### Calculated Young's modulus and band gap of crystals that contain sulfur

The table below lists the calculated Young's modulus and band gap of 11 crystals that contain sulfur, obtained with PBEsol in VASP.

| crystal | Young's modulus (GPa) | band gap (eV) |
|---|---|---|
| BaSO4 (F-43m) | 63.8 | 4.54 |
| MgZnSi2S6 (P1) | 45.4 | 2.53 |
| Mg2Zn3CdS6 (P31m) | 62.7 | 2.12 |
| CsKS (half-Heusler) | 14.9 | 2.02 |
| NaYSO (Pmm2) | 20.1 | 1.91 |
| YPS4 (I-4) | 43.0 | 1.41 |
| Na2Cd3S4 (P-43m) | 38.9 | 1.35 |
| Be3Cd3Se5S (P3m1) | 62.3 | 1.05 |
| Mg3ZnSe2S2 (P4/mmm) | 119.8 | 0.00 |
| WSO2 (P4/mmm) | 237.4 | 0.00 |
| Cd3TeSeS (P3m1) | 40.0 | 0.00 |

At the top of the range stands WSO2, with a Young's modulus of 237.4 GPa. At the bottom stands CsKS, with 14.9 GPa. Comparing Young's modulus with band gap row by row, no consistent pattern appears.